A table of density of states near the Fermi level and work function for films with (0001) faces

This table gathers calculated values of density of states near the Fermi level and work function for 6 films with (0001) faces. The calculations used PW91 and were run in GPAW 26.7.0. All structures had been relaxed with PBE before these calculations.

```
crystal       crystal structure                     film  DOS within 0.2 eV of the Fermi level (states/eV per atom)  work function (eV)
Pb(0001)                      –  15 Å, Pb at the surface                                                       0.70                3.85
Cd2Pb3(0001)                  –  15 Å, Cd at the surface                                                       0.67                4.12
CrW4(0001)                 R-3m                   13.5 Å                                                       0.72                4.20
Cu(0001)                    hcp                   12.6 Å                                                       0.30                4.42
Ge2Pb3(0001)                  –  15 Å, Ge at the surface                                                       0.58                4.45
Ag(0001)                      –  14 Å, Ag at the surface                                                       0.30                4.47
```

The work function and the density of states near the Fermi level broadly move in opposite directions: where the work function is larger, the density of states near the Fermi level is mostly lower. For CrW4(0001) and Pb(0001) the pattern is reversed: CrW4(0001) leads in work function (4.20 eV against 3.85 eV), yet its density of states near the Fermi level is higher (0.72 states/eV per atom against 0.70 states/eV per atom).